# Table of formation energy and volume per atom for crystals of space group Cmcm

The table lists the formation energy and volume per atom of 8 crystals of space group Cmcm, as calculated with PBE in VASP. Unlike the other columns, the mean atomic mass follows from the formula alone.

| crystal | formation energy (eV/atom) | mean atomic mass (u) | volume per atom (Å³) |
|---|---|---|---|
| Tm3Co2Si3 | −0.773 | 88.61 | 17.5 |
| CdIrO3 | −0.771 | 70.53 | 11.8 |
| Sm2Mn4Al5Pt3 | −0.543 | 88.62 | 17.3 |
| SrCoNi4As3 | −0.488 | 67.34 | 15.2 |
| NdIn4Ni | −0.367 | 110.37 | 22.9 |
| Mn3FeB3 | −0.358 | 36.16 | 8.7 |
| Al4Ga2Fe | −0.120 | 43.32 | 15.4 |
| Nd3Mn4Cu4 | 0.075 | 82.42 | 19.1 |

Where the volume per atom is larger, the mean atomic mass is usually higher too. Not all crystals follow this pattern. For Al4Ga2Fe, the volume per atom is 15.4 Å³ and thus larger than the 11.8 Å³ of CdIrO3, while the mean atomic mass of Al4Ga2Fe (43.32 u) is lower than that of CdIrO3 (70.53 u). At the top of the range in volume per atom stands NdIn4Ni with 22.9 Å³. At the bottom stands Mn3FeB3 with 8.7 Å³.